# Computed defect formation energy and maximum shift of a host atom of selected point defects in crystals that contain oxygen

The defect formation energy and maximum shift of a host atom of 9 point defects in crystals that contain oxygen are given in the table below. None of these values is measured: each was calculated with MACE-MPA-0 in MACE.

| crystal | crystal structure | defect | defect formation energy (eV) | max. shift of a host atom (Å) |
|---|---|---|---|---|
| LaYO3 | P3m1 | Y-on-La antisite (site 2 of 3), cell of 45 atoms | -0.111 | 0.08 |
| ZnCdC2O6 | R-3 | Zn-on-Cd antisite, cell of 40 atoms | -0.051 | 0.14 |
| Li5SbO5 | C2/m | H interstitial, cell of 45 atoms | 0.588 | 0.33 |
| MgZnO2 | Amm2 | H interstitial, −0.5% biaxial strain in the (10-10) plane, cell of 33 atoms | 1.441 | 0.45 |
| Ir3RuO8 | Cmmm | Ir vacancy (site 2 of 2), cell of 23 atoms | 2.460 | 0.17 |
| HfGeO4 | P6_3mc | Ge-on-Hf antisite, cell of 36 atoms | 5.845 | 0.19 |
| Y2Si2O7 | C2/m | O vacancy (site 1 of 3), cell of 32 atoms | 6.313 | 0.70 |
| Mg3ZnO4 | R-3m | Mg vacancy (site 2 of 2), cell of 31 atoms | 6.416 | 0.11 |
| SrTiO3 | P4mm | Sr vacancy, cell of 39 atoms | 7.709 | 0.12 |

I could not find a clear connection between the defect formation energy and the maximum shift of a host atom in these results. The defect formation energy is highest for the Sr vacancy in SrTiO3, at 7.709 eV, and lowest for the Y-on-La antisite in LaYO3, at -0.111 eV. The O vacancy in Y2Si2O7 (defect formation energy 6.313 eV) and the Mg vacancy in Mg3ZnO4 (defect formation energy 6.416 eV) are nearly identical in defect formation energy but not in maximum shift of a host atom, which is 0.70 Å and 0.11 Å respectively. The defect energies are for neutral defects, with atoms exchanged with the pure elements.